Minimum direct gap and density of crystals of space group R3m that contain sulfur

For 17 crystals of space group R3m that contain sulfur, minimum direct gap and density were computed using PBE+D3(BJ) in VASP 6.6.1, and the results are collected below.

| crystal | minimum direct gap (eV) | density (g/cm³) |
|---|---|---|
| Al4Se3S | 2.2 | 3.30 |
| ZnS | 2.2 | 4.16 |
| Bi4Te3S3 | 0.3 | 7.48 |
| InAs3Se3S3 | 0.2 | 5.16 |
| La4Te3S3 | 1.0 | 5.32 |
| ZnAl2S4 | 1.0 | 3.08 |
| Y3InSe3S3 | 1.8 | 4.65 |
| Mg2SeS | 2.8 | 2.77 |
| AlInCdS4 | 0.9 | 3.99 |
| PdSO | 0.8 | 5.34 |
| Sc2HgTe2S2 | 0.8 | 5.12 |
| Y4Te3S3 | 0.9 | 4.99 |
| K4PbCS | 1.0 | 2.77 |
| Bi3SbS6 | 0.4 | 6.25 |
| Bi2Sb2Te3S3 | 0.4 | 6.69 |
| Al4TeSeS2 | 1.2 | 3.24 |
| ZnIn2S4 | 0.3 | 4.42 |

A larger minimum direct gap tends to come with a lower density in this set. La4Te3S3 and ZnIn2S4 go against this: La4Te3S3 has the larger minimum direct gap (1.0 eV against 0.3 eV), yet its density is higher, 5.32 g/cm³ against 4.42 g/cm³. Splitting the table, the 3 crystals that contain bismuth give a mean density of 6.81 g/cm³, and the remaining ones 4.17 g/cm³.

Not all of these crystals are known to be makeable. The calculations do not tell, and some exist only on paper.